For 8 crystals of two elements, the formation energy and volume per atom are given in the following table. The values were obtained from calculations with SOGGA in VASP 6.6.1. The column of mean atomic mass was not produced by the calculations. It is simply worked out from the formula.

| crystal | structure | formation energy (eV/atom) | mean atomic mass (u) | volume per atom (Å³) |
|---|---|---|---|---|
| ZrSe | NiAs type | −1.43 | 85 | 19.073 |
| Pd2Ge | P-62m | −0.61 | 95 | 14.518 |
| NiSe | NiAs type | −0.31 | 69 | 14.531 |
| ZnTe | P6_422 | −0.24 | 96 | 24.740 |
| LiPt8 | I4/mmm | −0.15 | 174 | 14.380 |
| PtPb2 | fluorite | −0.12 | 203 | 24.766 |
| PtS | rock salt | −0.05 | 114 | 15.153 |
| PtS | zinc blende | 0.03 | 114 | 18.789 |

In general, the formation energy tends to be higher where the mean atomic mass is higher. This is a tendency, not a strict rule. Not all crystals follow the trend, as PtPb2 and PtS (zinc blende) show. The mean atomic mass is higher for PtPb2 (203 u versus 114 u), but the formation energy of PtPb2, −0.12 eV/atom, is lower than that of PtS (zinc blende), 0.03 eV/atom. If only the 4 crystals that contain platinum are considered, a mean formation energy of −0.07 eV/atom is obtained, compared with −0.65 eV/atom for the remaining crystals.